Calculated defect formation energy, maximum shift of a host atom and outward shift of the neighbours of point defects in crystals that contain molybdenum

This table holds calculated defect formation energy, maximum shift of a host atom and outward shift of the neighbours for 7 point defects in crystals that contain molybdenum. The method was PBE+D3(BJ), and the program was VASP 6.6.1.

| crystal | crystal structure | defect | defect formation energy (eV) | max. shift of a host atom (Å) | mean outward shift of neighbours (Å) |
|---|---|---|---|---|---|
| NbMo3SeS7 | P3m1 | Mo vacancy (site 1 of 3), cell of 35 atoms | 5.8 | 0.2 | −0.03 |
| W2MoS6 | Cm | W vacancy (site 1 of 2), cell of 26 atoms | 6.7 | 0.1 | −0.01 |
| Ta2WMoSe8 | Pmm2 | Ta vacancy (site 2 of 2), cell of 23 atoms | 4.8 | 0.1 | 0.00 |
| ZrWMo2S8 | Pmm2 | S-on-Mo antisite (site 2 of 2), cell of 24 atoms | 5.3 | 0.1 | 0.05 |
| Mo3SnS8 | P-6m2 | S-on-Mo antisite (site 2 of 2), cell of 36 atoms | 5.2 | 0.1 | 0.07 |
| WMo3Se8 | P-6m2 | Se-on-Mo antisite (site 2 of 2), cell of 36 atoms | 4.9 | 0.2 | 0.14 |
| NbMoSe2S2 | P-6m2 | S vacancy, cell of 23 atoms | 2.9 | 0.3 | 0.14 |

A higher defect formation energy usually goes with a smaller outward shift of the neighbours in this table. The S-on-Mo antisite in Mo3SnS8 goes against this. Its defect formation energy is higher than that of the Ta vacancy in Ta2WMoSe8 (5.2 eV against 4.8 eV). Yet its outward shift of the neighbours is larger (0.07 Å against 0.00 Å). Mean defect formation energy: 4.6 eV for the 4 crystals that contain selenium, 5.7 eV for the others.

Defect energies here are for neutral defects. Atoms are exchanged with the pure elements.